### Computed longitudinal speed of sound, formation energy, elastic constant C12 and Young's modulus of crystals that contain nitrogen

The table below lists the longitudinal speed of sound, formation energy, elastic constant C12 and Young's modulus of 10 crystals that contain nitrogen. All values were calculated with PET-OMat-S in UPET 0.3.1.

```
crystal     structure  longitudinal speed of sound (km/s)  formation energy (eV/atom)  C12 (GPa)  Young's modulus (GPa)
AlN         rock salt                               10.87                       -1.29      151.8                  441.3
Sc3AlInN5         R3m                                8.22                       -1.31      124.3                  286.4
V3Al2N         P4_132                                8.22                       -0.64      119.6                  287.4
Sc2AlGa2N5        R3m                                8.03                       -1.00      120.8                  271.1
VCr4N5           R-3m                                7.96                       -0.56      137.6                  312.7
VW2CN2           P3m1                                6.92                       -0.50      193.7                  504.5
ZrHfCrN3         I4mm                                6.67                       -1.34      152.1                  324.8
Ga2InN3          P3m1                                6.40                       -0.27       82.3                  209.6
Cr2W2PN3         P3m1                                6.40                       -0.33       99.1                  393.5
TaCr2WN2         P4mm                                6.33                       -0.47      334.5                  379.5
```

The highest formation energy in the table belongs to Ga2InN3 (-0.27 eV/atom). The lowest formation energy belongs to ZrHfCrN3 (-1.34 eV/atom). As a rule, crystals with a higher formation energy have a lower longitudinal speed of sound, though the tendency is not strict. Compare V3Al2N with ZrHfCrN3: the formation energy of V3Al2N is higher (-0.64 eV/atom against -1.34 eV/atom), while its longitudinal speed of sound is higher (8.22 km/s against 6.67 km/s). This runs against the tendency. A similar formation energy does not guarantee a similar longitudinal speed of sound. For AlN and Sc3AlInN5 the formation energy is -1.29 eV/atom and -1.31 eV/atom, while the longitudinal speed of sound is 10.87 km/s and 8.22 km/s.